### Table of minimum direct gap and effective hole mass for crystals that contain lead

The minimum direct gap and effective hole mass shown here for 20 crystals that contain lead are calculated values. GPAW was used, with GLLB-SC as the method. All structures had been relaxed beforehand, with PBEsol. The mean atomic mass is not a calculated result but follows from the formula.

```
crystal      structure  mean atomic mass (u)  minimum direct gap (eV)  hole mass (mₑ)
Nb2PbO6             R3                 54.33                    4.784            2.68
PbF2              Pnma                 81.73                    7.184            2.23
PbCO3             Pnma                 53.44                    5.747            1.50
PbIF            P4/nmm                117.70                    3.529            1.05
BaTi2PbO6         I4mm                 53.63                    3.856            1.01
MgPb3Te2Se2       P3m1                132.38                    1.883            1.01
BaTi2PbO6        Fm-3m                 53.63                    3.624            1.00
PbSb2O6          P-31m                 60.75                    3.775            0.76
HfTiPb2O6          R3m                 73.68                    4.432            0.73
Si5PbC6           P3m1                 34.97                    1.372            0.70
ZnPbSeS            R3m                 95.90                    2.566            0.68
CdPbSe2            R3m                119.39                    2.663            0.64
ZrTiPb2O6         I4mm                 64.95                    4.307            0.64
Pb6Te3Se2S        P3m1                151.33                    1.639            0.62
PbTiO3            Amm2                 60.61                    3.680            0.58
Zn3PbTe2Se2         Cm                102.06                    1.899            0.57
Si3PbC4           Amm2                 42.44                    1.943            0.40
ZnPbS2            Pmmn                 84.17                    1.556            0.34
MgPbSe2           R-3m                 97.36                    1.811            0.31
Pb3Te2S         I4/mmm                151.48                    0.723            0.16
```

A tendency can be seen for the effective hole mass to be larger in crystals whose minimum direct gap is larger. ZrTiPb2O6 and MgPb3Te2Se2 go against this. Although the minimum direct gap of ZrTiPb2O6 (4.307 eV) is larger than that of MgPb3Te2Se2 (1.883 eV), a smaller effective hole mass is obtained for ZrTiPb2O6: 0.64 mₑ against 1.01 mₑ. The mean minimum direct gap is 1.536 eV for the 4 crystals that contain tellurium and 3.552 eV for all others.